## Values of change in volume per atom and substitution energy in a set of point defects in crystals that contain zirconium

We calculated the change in volume per atom and substitution energy of 15 point defects in crystals that contain zirconium with PBEsol, using VASP 6.6.1, and list them in the following table.

| crystal | crystal structure | defect | change in volume (%) | substitution energy (eV) |
|---|---|---|---|---|
| ZrN | rock salt | C-doped, cell of 32 atoms | 0.5 | 1.7 |
| ZrTaCN | P4/mmm | O-doped, cell of 32 atoms | 0.2 | −1.4 |
| Zr3CN2 | P-3m1 | Sn-doped, cell of 24 atoms | 0.7 | 5.8 |
| ScZr2InN4 | R3m | Al-doped, cell of 32 atoms | −2.0 | −2.3 |
| Zr2V3Fe | R-3m | Ti-doped, cell of 24 atoms | −1.3 | 0.0 |
| ZrHf3C2N2 | P4mm | P-doped, cell of 32 atoms | 2.7 | 1.5 |
| Zr2Ag | I4/mmm | Au-doped, cell of 27 atoms | −0.1 | −1.0 |
| ZrGe3O8 | Immm | Bi-doped, cell of 24 atoms | 6.6 | 3.3 |
| ZrHf2CN2 | I4/mmm | Mo-doped, cell of 30 atoms | −1.4 | 2.2 |
| ZrTiN2 | R-3m | Pb-doped, cell of 28 atoms | 5.0 | 8.0 |
| Zr3NbC4 | R-3m | Sn-doped, cell of 32 atoms | 1.2 | 5.3 |
| ZrTaC2 | R-3m | N-doped, cell of 28 atoms | −0.4 | −1.6 |
| ZrOsP | P-62m | As-doped, cell of 27 atoms | 1.0 | 1.1 |
| Zr3VC4 | Pm-3m | Ti-doped, cell of 32 atoms | 0.6 | −1.6 |
| ZrTi2N3 | I4/mmm | Na-doped, cell of 30 atoms | 0.9 | 2.8 |

Pb-doped ZrTiN2 has the highest substitution energy (8.0 eV) and Al-doped ScZr2InN4 the lowest substitution energy (−2.3 eV). Crystals with a larger change in volume per atom tend to have a higher substitution energy as well. Compared with Mo-doped ZrHf2CN2, Ti-doped Zr3VC4 has a larger change in volume per atom (0.6 % versus −1.4 %) and yet a lower substitution energy (−1.6 eV versus 2.2 eV).

Only neutral defects are considered, and the pure elements serve as the reservoir for exchanged atoms.